### Table of transverse speed of sound, bulk modulus and mean nearest-neighbour distance for crystals of three elements

Using UPET and PET-MAD-S 1.6, we obtained the transverse speed of sound, bulk modulus and mean nearest-neighbour distance of 19 crystals of three elements, listed in the table that follows.

| crystal | structure | transverse speed of sound (km/s) | bulk modulus (GPa) | mean nearest-neighbour distance (Å) |
|---|---|---|---|---|
| LiPSe2 | Cc | 2.026 | 21.3 | 2.374 |
| KMg2Ga | F-43m | 1.229 | 23.8 | 3.232 |
| Mg2AsBr | R3m | 2.073 | 29.7 | 2.549 |
| Mg3Te2Se | Imm2 | 2.023 | 39.1 | 2.660 |
| CaLa3Sn2 | P-3m1 | 1.813 | 45.3 | 3.315 |
| Mg10Al3In | Cm | 3.183 | 45.7 | 2.875 |
| Cu3AgBr4 | P-43m | 1.105 | 45.9 | 2.484 |
| LiSbS3 | R3c | 2.706 | 50.7 | 2.479 |
| Si6GeSn | Cm | 3.715 | 77.6 | 2.388 |
| LiCuAu | Imma | 2.074 | 78.2 | 2.640 |
| AlGa3P4 | P-43m | 3.643 | 78.7 | 2.362 |
| In2AsN | P-4m2 | 2.335 | 87.2 | 2.329 |
| Hf3WSi2 | C2 | 2.824 | 154.7 | 2.624 |
| ZrHfB2 | Pmc2_1 | 3.833 | 156.0 | 2.174 |
| Y2AlN3 | Immm | 4.500 | 169.5 | 2.225 |
| YSc5N6 | C2/m | 5.775 | 182.4 | 2.214 |
| TaNbRe2 | P2/m | 2.182 | 184.4 | 2.741 |
| Si4PbC5 | I-4 | 5.224 | 196.5 | 1.926 |
| ZrGe2N4 | R3m | 3.730 | 199.0 | 1.969 |

- As a rule, though not a strict one, the bulk modulus increases along with the transverse speed of sound.
- Compare Si6GeSn and TaNbRe2. Si6GeSn has the higher transverse speed of sound, 3.715 km/s against 2.182 km/s, yet the bulk modulus of Si6GeSn, at 77.6 GPa, is lower than the 184.4 GPa of TaNbRe2.
- Another case runs against the tendency as well. Although the transverse speed of sound of LiPSe2 (2.026 km/s) is higher than that of Cu3AgBr4 (1.105 km/s), the bulk modulus of LiPSe2 is lower than that of Cu3AgBr4, with 21.3 GPa against 45.9 GPa.
- The mean transverse speed of sound is 4.085 km/s among the 4 entries that contain nitrogen and 2.644 km/s among those that do not.
- Si6GeSn and ZrGe2N4 have almost the same transverse speed of sound (3.715 km/s and 3.730 km/s) but a clearly different bulk modulus: 77.6 GPa against 199.0 GPa.